So we have 12 antimony-doped crystals. For each, the table shows the substitution energy and change in volume per atom, calculated with PET-OMat-S. The code was UPET 0.3.1.

| crystal | crystal structure | defect | substitution energy (eV) | change in volume (%) |
|---|---|---|---|---|
| PbSe | rock salt | Sb-doped, cell of 32 atoms | 1.002 | 0.32 |
| Mo3Ge | Pm-3n | Sb-doped, cell of 32 atoms | 1.089 | 1.21 |
| MoSiGe | I4mm | Sb-doped, cell of 27 atoms | 1.207 | 1.97 |
| GaN | zinc blende | Sb-doped, cell of 32 atoms | 4.237 | 3.61 |
| In | fcc | Sb-doped, cell of 27 atoms | -0.108 | 1.00 |
| Si3Ge3N8 | P31c | Sb-doped, cell of 28 atoms | 5.793 | 4.41 |
| Mg2InAgS4 | I-42m | Sb-doped, cell of 40 atoms | 3.756 | 1.77 |
| Ti3PbO7 | P2_1/m | Sb-doped, cell of 44 atoms | 0.473 | -1.08 |
| SiPbC2 | P-4m2 | Sb-doped, cell of 32 atoms | -0.904 | -0.79 |
| KZn2BBr2O3 | R32 | Sb-doped, cell of 63 atoms | 2.263 | 1.51 |
| Li2CdPd | Heusler | Sb-doped, cell of 32 atoms | 0.020 | 3.10 |
| PbS | rock salt | Sb-doped, cell of 32 atoms | 1.995 | 1.53 |

The change in volume per atom runs from -1.08 % for Sb-doped Ti3PbO7 up to 4.41 % for Sb-doped Si3Ge3N8. Put the substitution energy next to the change in volume per atom. Mostly, when one goes up, so does the other. But look at Sb-doped KZn2BBr2O3 and Sb-doped Li2CdPd. Sb-doped KZn2BBr2O3 has the higher substitution energy, 2.263 eV against 0.020 eV. Yet its change in volume per atom is smaller: 1.51 % against 3.10 %. Average the change in volume per atom over the 4 crystals that contain lead. You get -0.01 %. Over the rest, 2.32 %. The defect energies are for neutral defects. The reference is the pure elements, which the atoms are exchanged with.